Below are the density of states near the Fermi level and mean nearest-neighbour distance of 12 films that contain boron, all calculated with PBE using Quantum ESPRESSO.

| crystal | crystal structure | film | DOS within 0.2 eV of the Fermi level (states/eV per atom) | mean nearest-neighbour distance (Å) |
|---|---|---|---|---|
| Mo3B2(100) | P4/mbm | 12.0 Å | 0.557 | 2.137 |
| ScNbB2(100) | Pmn2_1 | 4.7 Å | 0.533 | 2.051 |
| TiNbB2(010) | Amm2 | 6.6 Å | 0.778 | 2.036 |
| TiBeB(11-20) | P-6m2 | 9.8 Å | 0.588 | 2.020 |
| NiPdB(100) | Pmn2_1 | 4.6 Å | 0.585 | 1.974 |
| Mn3CrB4(001) | – | 8 Å, Cr at the surface | 0.703 | 1.935 |
| V2B3(001) | Cmcm | 6.0 Å | 0.483 | 1.922 |
| LaNiBN(001) | P4/nmm | 22.4 Å | 0.517 | 1.908 |
| VB2(11-20) | P6/mmm | 9.0 Å | 0.442 | 1.900 |
| FeB(001) | Pnma | 4.0 Å | 0.374 | 1.864 |
| B3PN2(010) | Cm | 8.0 Å | 0.068 | 1.483 |
| LiBC5(010) | Amm2 | 3.8 Å | 0.171 | 1.456 |

Where the density of states near the Fermi level is higher, the mean nearest-neighbour distance is mostly larger too. An exception to this is Mn3CrB4(001). Its density of states near the Fermi level (0.703 states/eV per atom) is higher than that of ScNbB2(100) (0.533 states/eV per atom), yet its mean nearest-neighbour distance (1.935 Å) is smaller than the 2.051 Å of ScNbB2(100).